Calculated mean nearest-neighbour distance, elastic constant C13 and Young's modulus of crystals that contain zinc

Calculated values of mean nearest-neighbour distance, elastic constant C13 and Young's modulus for 12 crystals that contain zinc are collected in the table. The calculations used PBE in GPAW.

| crystal | structure | mean nearest-neighbour distance (Å) | C13 (GPa) | Young's modulus (GPa) |
|---|---|---|---|---|
| ZnCd2Te3 | P3m1 | 2.762 | 24.0 | 41.48 |
| Zn2CdHgS4 | P3m1 | 2.432 | 39.8 | 58.49 |
| ZnCd2SeS2 | P3m1 | 2.506 | 36.5 | 51.01 |
| ZnCdSe2 | I-42d | 2.534 | 42.6 | 54.26 |
| ZnNi | P4/mmm | 2.522 | 135.9 | 165.74 |
| Zn3TeSeS | P3m1 | 2.466 | 31.2 | 68.84 |
| Zn2HgTeSe2 | P3m1 | 2.537 | 29.1 | 52.04 |
| ZnSnSb2 | I-42d | 2.718 | 30.9 | 57.58 |
| MgZn2Se2S | I-4m2 | 2.451 | 46.1 | 61.50 |
| ZnCd2S3 | P3m1 | 2.456 | 39.0 | 55.49 |
| ZnSnAs2 | I-42d | 2.535 | 40.1 | 77.16 |
| ZnGeP2 | I-42d | 2.368 | 53.2 | 120.16 |

Crystals with a higher Young's modulus mostly have a higher elastic constant C13 as well, though not without exceptions. Zn3TeSeS runs against this: its Young's modulus is higher than that of ZnCdSe2 (68.84 GPa against 54.26 GPa), yet its elastic constant C13, 31.2 GPa, is lower than the 42.6 GPa of ZnCdSe2. A mean Young's modulus of 52.15 GPa belongs to the 5 crystals that contain cadmium. For the remaining crystals it is 86.15 GPa. The Young's modulus is highest for ZnNi (165.74 GPa) and lowest for ZnCd2Te3 (41.48 GPa).